# A comparison of band gaps across crystals of space group R3m that contain selenium

This table summarises the band gaps of 13 crystals of space group R3m that contain selenium. The values are not measured but were calculated with LAK in VASP. The crystal structures had been relaxed beforehand with PBEsol. The column of mean atomic mass is obtained from the formula of each crystal rather than from the calculations. Calculations such as these do not indicate whether all of the crystals can be made. Certain of them exist solely on paper.

| crystal | mean atomic mass (u) | band gap (eV) |
|---|---|---|
| MgPb4TeSe4 | 129.66 | 1.0 |
| Cd5SeS4 | 76.93 | 1.5 |
| ZrAgTeSe | 101.42 | 0.0 |
| AlAuSe2 | 95.47 | 0.0 |
| Mg2SeS | 39.91 | 3.8 |
| Zn5SeS4 | 53.41 | 2.7 |
| Zn4CdSe5 | 76.88 | 1.9 |
| Zn4TeSe3 | 78.25 | 1.4 |
| MgCd4Te2Se3 | 96.61 | 1.0 |
| MgCdSeS | 61.94 | 2.6 |
| FeBiSe3 | 100.35 | 0.0 |
| Hg5SeS4 | 121.02 | 0.0 |
| Cr3Fe2Se8 | 69.19 | 0.0 |

As a rule, though with some exceptions, the crystals with a larger band gap are those with a lower mean atomic mass. MgPb4TeSe4 departs from this trend. Its band gap is larger than that of AlAuSe2 (1.0 eV against 0.0 eV), yet its mean atomic mass is higher (129.66 u against 95.47 u). In the series Zn5SeS4 2.7 eV, Cd5SeS4 1.5 eV, Hg5SeS4 0.0 eV, a single element is replaced by the next one down its group, and the band gap falls at each step. Of the crystals in the table, 5 contain sulfur. Their mean band gap is 2.1 eV, while that of the remaining crystals is 0.7 eV.